Calculated values of mean nearest-neighbour distance, density and formation energy for crystals that contain tellurium

We calculated the mean nearest-neighbour distance, density and formation energy of 17 crystals that contain tellurium with r2SCAN+D3(BJ)-ATM as implemented in the unnamed code, and the values are collected in the table.

\begin{tabular}{lrrr}
\hline
crystal & mean nearest-neighbour distance (Å) & density (g/cm³) & formation energy (eV/atom) \\
\hline
TeH4C9N2 (C2/m) & 1.272 & 2.524 & 0.133 \\
Zn8Te2Se3S3 (P3m1) & 2.404 & 5.097 & -0.785 \\
ZnHg2TeS2 (Imm2) & 2.455 & 6.938 & -0.415 \\
Ga2TeSe (R3m) & 2.498 & 5.187 & -0.522 \\
GaTe (P6\_3/mmc) & 2.546 & 5.337 & -0.421 \\
In2CuAsTe2 (I-4m2) & 2.608 & 5.879 & -0.350 \\
InGeTe3 (P-31m) & 2.630 & 5.878 & -0.267 \\
GaAsTeSe2 (R3m) & 2.662 & 5.940 & -0.282 \\
Mg3Zn5Te8 (Cm) & 2.665 & 4.900 & -0.709 \\
Hg4TeSe3 (P-43m) & 2.696 & 7.915 & -0.221 \\
Hg4Te3Se (P-43m) & 2.749 & 7.830 & -0.188 \\
InAuTe2 (I-42d) & 2.754 & 7.149 & -0.271 \\
Hg5Te4Se (R3m) & 2.781 & 7.820 & -0.183 \\
Bi3Te2O (P-3m1) & 2.845 & 8.804 & -0.308 \\
Bi3Te2S (P-3m1) & 2.987 & 7.790 & -0.246 \\
Bi3Te2Se (P-3m1) & 3.028 & 7.973 & -0.252 \\
Ba3Sn2Te7 (I4/mmm) & 3.034 & 5.699 & -1.013 \\
\hline
\end{tabular}

In most cases, a larger mean nearest-neighbour distance was accompanied by a higher density. An exception was Ba3Sn2Te7, whose mean nearest-neighbour distance of 3.034 Å exceeded the 2.696 Å of Hg4TeSe3, while its density of 5.699 g/cm³ was lower than the 7.915 g/cm³ of Hg4TeSe3. The series Bi3Te2O 2.845 Å, Bi3Te2S 2.987 Å, Bi3Te2Se 3.028 Å differed only in one element, taken from successive rows of the same group, and the mean nearest-neighbour distance grew monotonically.